Here we give calculated lattice parameter a and band gap for 6 crystals of space group P-62m that contain phosphorus. All values come from LDA runs in CP2K 2026.2.

| crystal | a (Å) | band gap (eV) |
|---|---|---|
| Al2GaB3P3N3 | 5.4501 | 0.160 |
| TiCrP | 6.2882 | 0.000 |
| AlGa2B3P3N3 | 5.4752 | 0.172 |
| Ca3Ag3As2P | 6.9860 | 0.000 |
| CaAgP | 6.8642 | 0.000 |
| B6PN5 | 4.5299 | 0.945 |

As the band gap rises, the lattice parameter a mostly drops, though not in every case. Compare AlGa2B3P3N3 and Al2GaB3P3N3: AlGa2B3P3N3 has the larger band gap, 0.172 eV against 0.160 eV, yet its lattice parameter a of 5.4752 Å is larger than the 5.4501 Å found for Al2GaB3P3N3. The 3 crystals that contain boron have a mean lattice parameter a of 5.1517 Å, the others 6.7128 Å.